Density of states near the Fermi level and maximum atomic spin moment for point defects in crystals that contain carbon

Calculated values of density of states near the Fermi level and maximum atomic spin moment follow for 11 point defects in crystals that contain carbon. Method: PBEsol. Program: SIESTA.

| crystal | crystal structure | defect | DOS within 0.4 eV of the Fermi level (states/eV per atom) | max. spin moment of an atom (μB) |
|---|---|---|---|---|
| FeAg3C6N6 | P-31m | P-doped, cell of 32 atoms | 0.3 | 0.67 |
| V2InC | P6_3/mmc | 25% Cl, +1.5% biaxial strain in the (0001) plane | 0.8 | 1.14 |
| CoCuBC | Amm2 | Al-doped, cell of 32 atoms | 0.5 | 0.25 |
| TaCrC2 | R-3m | 14.3% Mn | 0.5 | 2.12 |
| WSiC2 | R3m | 14.3% Fe | 0.4 | 2.02 |
| Mn6GaInC2 | Fm-3m | In vacancy, cell of 39 atoms | 0.9 | 2.05 |
| Ti2CrCN2 | P-3m1 | S-doped, cell of 24 atoms | 0.4 | 2.20 |
| NbMnC | Pnc2 | N-doped, cell of 24 atoms | 0.7 | 1.93 |
| TaC | rock salt | Mn-doped, cell of 32 atoms | 0.4 | 2.54 |
| MoSiC2 | P-4m2 | 25% Cr | 0.5 | 2.16 |
| Mo2C | P-31m | Mn-doped, cell of 27 atoms | 0.7 | 2.12 |

At the top of the range in maximum atomic spin moment stands Mn-doped TaC, with 2.54 μB. At the bottom stands Al-doped CoCuBC, with 0.25 μB. Knowing the density of states near the Fermi level of a crystal in this table says little about its maximum atomic spin moment.